**Calculated formation energy and density of crystals that contain iodine**

With PET-OMat-S in UPET, the formation energy and density were calculated for 10 crystals that contain iodine. The table collects the results. Whether every crystal listed here can actually be made is not something these calculations show, and some are known only on paper.

| crystal | formation energy (eV/atom) | density (g/cm³) |
|---|---|---|
| CoNiPI (P3m1) | 0.008 | 5.66 |
| Ni2PI (P-6m2) | -0.060 | 6.81 |
| Mn2PI (P-6m2) | -0.066 | 5.76 |
| Mg3CdI2N2 (Cmm2) | -0.531 | 4.22 |
| BaNa2IN (P4/mmm) | -0.584 | 3.94 |
| SnIBr (P4/nmm) | -0.676 | 4.90 |
| RbGeI3 (cubic perovskite) | -0.893 | 4.19 |
| KCdI3 (cubic perovskite) | -0.972 | 4.10 |
| CsSnI3 (cubic perovskite) | -1.075 | 4.20 |
| SrIBr (P4/nmm) | -2.016 | 4.16 |

As a tendency, formation energy and density rise together. Entries with a higher formation energy generally show a higher density. One exception is BaNa2IN: its formation energy is higher than that of CsSnI3 (-0.584 eV/atom against -1.075 eV/atom), yet its density is lower, at 3.94 g/cm³ against 4.20 g/cm³. At the top end of the density range stands Ni2PI with 6.81 g/cm³. The bottom end is BaNa2IN with 3.94 g/cm³.